**Computed longitudinal speed of sound, Debye temperature and density of crystals that contain bromine**

For 9 crystals that contain bromine, longitudinal speed of sound, Debye temperature and density were calculated with PET-OMAD-S in UPET and are given in the table.

| crystal | structure | longitudinal speed of sound (km/s) | elastic Debye temperature (K) | density (g/cm³) |
|---|---|---|---|---|
| BaSrBrN | P2/m | 3.738 | 230 | 5.0 |
| RbBr | CsCl type | 2.695 | 157 | 4.1 |
| Cu2IBr | P-4m2 | 3.494 | 183 | 5.8 |
| K3AgBr4 | Pm-3m | 2.800 | 161 | 3.6 |
| Cs2InAgBr6 | Fm-3m | 2.860 | 150 | 4.9 |
| PbBrF | P4/nmm | 2.884 | 174 | 7.8 |
| Rb3KBr4 | Pm-3m | 2.698 | 145 | 3.3 |
| CuAg3Br4 | Pm-3m | 3.219 | 148 | 6.7 |
| Cs3RbBr4 | Pm-3m | 2.340 | 118 | 3.7 |

The highest density was found for PbBrF, at 7.8 g/cm³. The lowest density was that of Rb3KBr4, at 3.3 g/cm³. A tendency showed between density and longitudinal speed of sound: the two mostly rose together. PbBrF and BaSrBrN did not fit the tendency. PbBrF had the higher density, 7.8 g/cm³ against 5.0 g/cm³, and still the lower longitudinal speed of sound, 2.884 km/s against 3.738 km/s.